## Table of band gap, formation energy and transverse speed of sound for crystals that contain potassium

Here are 11 crystals that contain potassium with their band gap, formation energy and transverse speed of sound, calculated with PBE using GPAW. Keep in mind that the mean atomic mass comes from the formula, not from the calculations.

```
crystal               band gap (eV)  mean atomic mass (u)  formation energy (eV/atom)  transverse speed of sound (km/s)
KNaGeF6 (F-43m)               5.678                  27.6                      -2.704                               2.4
KCl (CsCl type)               4.872                  37.3                      -1.925                               2.1
CsK3I2Br2 (I4/mmm)            3.810                  83.0                      -1.702                               1.4
CsKSnCl6 (F-43m)              2.574                  55.9                      -1.540                               1.2
K2MgI4 (I4/mmm)               2.493                  87.2                      -1.376                               1.3
K3SI (R3)                     1.778                  55.3                      -1.232                               1.6
KNa2PS4 (I-42m)               2.585                  30.5                      -0.938                               2.1
KTaAg2S4 (I-42m)              1.230                  70.5                      -0.730                               1.3
K5Ca2P3 (I4/mmm)              0.506                  36.9                      -0.534                               2.7
K5SrCaP3 (I-4m2)              0.456                  41.6                      -0.515                               2.5
KInSn (half-Heusler)          0.000                  90.9                      -0.077                               1.6
```

K5Ca2P3 has the highest transverse speed of sound in the table, at 2.7 km/s, and CsKSnCl6 the lowest, at 1.2 km/s. There is a tendency for a higher mean atomic mass to come with a lower transverse speed of sound. KInSn and CsKSnCl6 go the other way. The mean atomic mass is 90.9 u for KInSn and 55.9 u for CsKSnCl6, so higher for KInSn, but the transverse speed of sound of KInSn is higher, 1.6 km/s against 1.2 km/s. The 3 crystals that contain phosphorus have a mean transverse speed of sound of 2.4 km/s, and the others one of 1.6 km/s.